### Density and lattice parameter a across crystals of space group I-4 that contain selenium

Below you'll find 10 crystals of space group I-4 that contain selenium with their density and lattice parameter a. These are calculated values. The method was LDA, run in GPAW 26.7.0.

| crystal | density (g/cm³) | a (Å) |
|---|---|---|
| Ga2HgSe4 | 6.36 | 5.65 |
| ZnAl2Se4 | 4.54 | 5.45 |
| Hg2GeSe4 | 7.47 | 5.63 |
| ZnGaInSe4 | 5.61 | 5.47 |
| HfHg2Se4 | 7.94 | 5.72 |
| Ga2CdSe4 | 5.53 | 5.64 |
| ZnGa2Se4 | 5.44 | 5.43 |
| ZnIn2Se4 | 5.73 | 5.59 |
| AlCuHg2Se4 | 6.97 | 5.81 |
| In2CdSe4 | 5.82 | 5.74 |

The lattice parameter a of AlCuHg2Se4 is the largest here, 5.81 Å. The lattice parameter a of ZnGa2Se4 is the smallest, 5.43 Å. Crystals with a larger lattice parameter a mostly have a higher density as well. It is a tendency, not a strict rule. In2CdSe4 and Hg2GeSe4 go against this. In2CdSe4 has the larger lattice parameter a, 5.74 Å against 5.63 Å. Yet its density is lower, 5.82 g/cm³ against 7.47 g/cm³. The lattice parameter a hardly differs between Hg2GeSe4 and Ga2CdSe4 (5.63 Å and 5.64 Å). The density does: 7.47 g/cm³ for Hg2GeSe4, 5.53 g/cm³ for Ga2CdSe4. Split the table by whether the crystals contain zinc. The 4 that do average 5.48 Å in lattice parameter a, the others 5.70 Å. In the series ZnAl2Se4 5.45 Å, ZnGa2Se4 5.43 Å, ZnIn2Se4 5.59 Å, one element moves down its group. The lattice parameter a goes up at some steps and down at others.